## Elastic constant C12, density and mean nearest-neighbour distance of crystals of space group R3m

Collected here are 12 crystals of space group R3m together with their elastic constant C12, density and mean nearest-neighbour distance, as calculated in Quantum ESPRESSO 7.5 with PBE+D3(BJ). Calculations like these cannot confirm that every one of these crystals is obtainable, and a number of them exist only on paper.

| crystal | C12 (GPa) | density (g/cm³) | mean nearest-neighbour distance (Å) |
|---|---|---|---|
| AlGaO3 | 158.87 | 4.623 | 1.8591 |
| AlBPN | 77.52 | 3.024 | 1.7636 |
| GaBP2 | 46.73 | 3.786 | 2.0665 |
| LiPO3 | 27.96 | 1.832 | 1.5625 |
| Al2SeS | 26.70 | 2.991 | 2.3826 |
| Sb2TeSeS | 25.73 | 5.972 | 2.8724 |
| GaInSeS | 23.82 | 4.910 | 2.5090 |
| In2SeS | 22.72 | 5.128 | 2.5958 |
| GaInSe2 | 22.01 | 5.348 | 2.5690 |
| Al2TeSe | 20.72 | 3.957 | 2.5475 |
| BiSbTe2Se | 20.28 | 7.229 | 3.0173 |
| In2TeSe | 17.34 | 5.663 | 2.7532 |

The mean nearest-neighbour distance and the elastic constant C12 largely run against each other: a larger mean nearest-neighbour distance usually comes with a lower elastic constant C12. Sb2TeSeS and Al2TeSe provide a counterexample. The mean nearest-neighbour distance of Sb2TeSeS is larger (2.8724 Å against 2.5475 Å), but the elastic constant C12 of Sb2TeSeS is higher (25.73 GPa against 20.72 GPa).